## Minimum direct gaps in crystals that contain nitrogen, calculated values

For 10 crystals that contain nitrogen, the table gives the minimum direct gaps as calculated with revPBE using VASP 6.6.1. All structures come from an earlier relaxation with PBE. The column of mean atomic mass is taken from the formula of each crystal. These calculations say nothing about whether every crystal listed can be made, and some are known only on paper.

| crystal | minimum direct gap (eV) | mean atomic mass (u) |
|---|---|---|
| GeSn2N4 (I-42d) | 0.43 | 52.3 |
| Si3N4 (P6_3/m) | 4.50 | 20.0 |
| HfAlN2F (P-6m2) | 1.95 | 50.5 |
| Sc2Al3BN6 (P3m1) | 2.53 | 22.1 |
| Y2Al3BN6 (P3m1) | 2.16 | 29.5 |
| Y2GaBN4 (Cm) | 0.64 | 39.3 |
| Zr3Si3N8 (P-6) | 2.20 | 33.6 |
| La4N2O3 (P-6m2) | 0.16 | 70.2 |
| Al2GaBN4 (Cm) | 3.11 | 23.8 |
| Si2GeN4 (P2_1/m) | 3.66 | 26.4 |

A higher mean atomic mass mostly goes with a smaller minimum direct gap. Compared with Sc2Al3BN6, Si2GeN4 has the higher mean atomic mass (26.4 u against 22.1 u) and still the larger minimum direct gap (3.66 eV against 2.53 eV). Of the crystals listed, Si3N4 has the largest minimum direct gap, at 4.50 eV, and La4N2O3 the smallest, at 0.16 eV. Averaged over the 3 crystals that contain silicon, the minimum direct gap is 3.45 eV, against 1.57 eV for the rest.